Computed values of volume per atom and formation energy for crystals of space group R3m

The following table gives calculated values for the volume per atom and formation energy of 8 crystals of space group R3m. All values come from LDA calculations performed in CP2K 2026.2.

| crystal | volume per atom (Å³) | formation energy (eV/atom) |
|---|---|---|
| Cu3AsSeS3 | 18.281 | −0.286 |
| SiPb2C2 | 17.685 | 1.344 |
| Ga2TeSe2 | 22.649 | −0.347 |
| Al3InBAs5 | 21.548 | −0.174 |
| MgZn3Se4 | 22.766 | −0.792 |
| Al2AsP | 21.136 | −0.561 |
| V6Bi3Sb | 17.840 | 0.093 |
| Si8SnC | 18.718 | 0.299 |

As a rule, those crystals whose volume per atom is larger have a formation energy that is lower. Not every crystal fits. Ga2TeSe2 has a larger volume per atom than Al2AsP (22.649 Å³ against 21.136 Å³), but a higher formation energy (−0.347 eV/atom against −0.561 eV/atom). The volume per atom ranges from 17.685 Å³ for SiPb2C2 to 22.766 Å³ for MgZn3Se4.